**Elastic constant C13 and Debye temperature of crystals that contain ruthenium**

Calculated values of elastic constant C13 and Debye temperature are given for 9 crystals that contain ruthenium. All calculations were carried out in the unnamed code at the HSE06 level.

| crystal | structure | C13 (GPa) | elastic Debye temperature (K) |
|---|---|---|---|
| Al3Ni2Ru | P4/mmm | 102.63 | 579 |
| AlRu3Mo2 | P4/mmm | 240.06 | 489 |
| Al4Ni3Ru | P4/mmm | 144.73 | 555 |
| RuGe2 | I4/mcm | 106.01 | 416 |
| Al2Ru3Mo3 | R32 | 191.36 | 450 |
| NbRuGe | P-6m2 | 96.39 | 430 |
| TaRuGe | P-6m2 | 103.43 | 376 |
| Ta2AlRu3 | P4/mmm | 194.42 | 395 |
| NbRuMo2 | P4/mmm | 201.87 | 415 |

Of all entries, Al3Ni2Ru has the highest Debye temperature, at 579 K, and TaRuGe the lowest, at 376 K. When the crystals are ordered by elastic constant C13, the values of the Debye temperature show no clear trend.